A table of gap between filled and empty levels and maximum atomic spin moment for point defects in crystals that contain oxygen

Below are 11 point defects in crystals that contain oxygen with their gap between filled and empty levels and maximum atomic spin moment, each calculated with mBJ using VASP. The structures used here come from an earlier relaxation with LDA.

| crystal | crystal structure | defect | gap between filled and empty levels (eV) | max. spin moment of an atom (μB) |
|---|---|---|---|---|
| Mg2Zn3O5 | Cm | Ag-doped, cell of 30 atoms | 0.33 | 0.369 |
| Zn2GeSnO6 | R3 | 25% Li | 0.00 | 0.123 |
| SiO2 | P4_2/mnm | Nb-doped, cell of 24 atoms | 1.88 | 0.847 |
| Mg2TiGeO6 | R3 | Ti interstitial, cell of 41 atoms | 0.00 | 0.611 |
| SrTiO3 | I4/mcm | 16.7% N | 0.00 | 0.707 |
| LiAlO2 | R-3m | F interstitial, cell of 29 atoms | 3.63 | 0.524 |
| ZrO2 | P2_1/c | La-doped, cell of 24 atoms | 0.10 | 0.435 |
| In2Si2O7 | C2/m | 14.3% N | 3.49 | 0.602 |
| Mg2NbAlO6 | R3 | Ge-doped, cell of 40 atoms | 0.36 | 0.252 |
| LiAlC2O6 | R-3 | P-doped, cell of 40 atoms | 3.80 | 0.436 |
| HfSn3O8 | C2/m | N-doped, cell of 24 atoms | 3.81 | 0.636 |

In this table, Nb-doped SiO2 has the largest maximum atomic spin moment, at 0.847 μB, and Zn2GeSnO6 with 25% Li the smallest, at 0.123 μB. Knowing the gap between filled and empty levels of a crystal here tells you little about its maximum atomic spin moment.